Table of entropy at 298 K, longitudinal speed of sound and volume per atom for crystals that contain magnesium

For 10 crystals that contain magnesium I calculated the entropy at 298 K, longitudinal speed of sound and volume per atom with PBEsol, running the calculations in Quantum ESPRESSO. The table lists the results.

| crystal | entropy at 298 K (J/(K·mol of atoms)) | longitudinal speed of sound (km/s) | volume per atom (Å³) |
|---|---|---|---|
| MgTiB4 (Pmmm) | 10.4 | 11.3 | 8.8 |
| CaMg3O4 (Pm-3m) | 17.6 | 9.0 | 10.7 |
| Y2MgB6 (R-3m) | 14.6 | 8.8 | 11.1 |
| MgCu2 (cubic Laves) | 31.1 | 5.4 | 13.8 |
| Mg5Se4S (Immm) | 32.1 | 5.7 | 19.7 |
| MgPdSb (half-Heusler) | 35.6 | 4.5 | 20.5 |
| MgS (wurtzite) | 26.1 | 6.3 | 22.5 |
| MgSe (zinc blende) | 33.2 | 4.5 | 26.2 |
| Mg2Pb (antifluorite) | 38.1 | 3.6 | 26.6 |
| Mg2TeSe (I-42d) | 36.2 | 4.1 | 29.5 |

The volume per atom ranges from 8.8 Å³ for MgTiB4 up to 29.5 Å³ for Mg2TeSe. As a rule, the volume per atom is smaller where the longitudinal speed of sound is higher, though not in every case. This does not hold for MgS and MgCu2: MgS has the higher longitudinal speed of sound of the two, 6.3 km/s against 5.4 km/s, and still the larger volume per atom, 22.5 Å³ against 13.8 Å³. Averaged over the 3 crystals that contain selenium, the volume per atom is 25.1 Å³. For the rest it is 16.3 Å³.